For 14 crystals of space group Pm, the formation energy, mean nearest-neighbour distance and lattice parameter b were calculated in VASP at the PBE+D3(BJ) level and are listed in the table.

| crystal | formation energy (eV/atom) | mean nearest-neighbour distance (Å) | b (Å) |
|---|---|---|---|
| Hf4Te2Se3S3 | -1.3214 | 2.611 | 3.70 |
| GaSbTeSe2 | -0.2548 | 2.743 | 3.91 |
| WMoSe2S2 | -0.7919 | 2.444 | 3.22 |
| ZrVSe2S2 | -1.1020 | 2.456 | 3.48 |
| Sn2Se3S | -0.4021 | 2.667 | 3.80 |
| HfW3Te3Se5 | -0.4781 | 2.603 | 3.43 |
| Sn4TeSeS6 | -0.4292 | 2.625 | 3.70 |
| TiWMo2Te8 | -0.2847 | 2.733 | 3.46 |
| Re3WSe5S3 | -0.3742 | 2.452 | 3.15 |
| Sb8Te5S7 | -0.2286 | 2.649 | 4.00 |
| AlInB6P4N4 | -0.1104 | 1.714 | 3.03 |
| ZrV3Te2Se6 | -0.7222 | 2.537 | 3.45 |
| W2Mo2Se3S5 | -0.8405 | 2.432 | 3.20 |
| GaIn3S4 | -0.6053 | 2.455 | 3.80 |

The lattice parameter b mostly follows the mean nearest-neighbour distance. A crystal whose mean nearest-neighbour distance is larger usually also has a larger lattice parameter b. Compare TiWMo2Te8 and GaIn3S4: the mean nearest-neighbour distance of TiWMo2Te8 is larger (2.733 Å against 2.455 Å), while its lattice parameter b of 3.46 Å is smaller than the 3.80 Å of GaIn3S4.